I've put the band gaps of 8 crystals of space group Cm into the table below. The figures come from PW91 calculations run in GPAW. Bear in mind that the structures were relaxed with a different method, r2SCAN, before these runs. The mean atomic masses come straight from the chemical formulae rather than from the calculations.

```
crystal	band gap (eV)	mean atomic mass (u)
Mg2In2CdSiO8	1.46	39
Bi2Sb2Te4SeS	0.43	128
MgGeO3	0.42	29
BiSbTe2Se	0.41	133
Cd4TeSeS2	0.40	90
AlIn3N4	0.40	53
SiC	0.00	20
W4MoN5	0.00	90
```

There is no obvious link between the band gap and the mean atomic mass here.

Measured band gaps are usually larger than those calculated with PW91.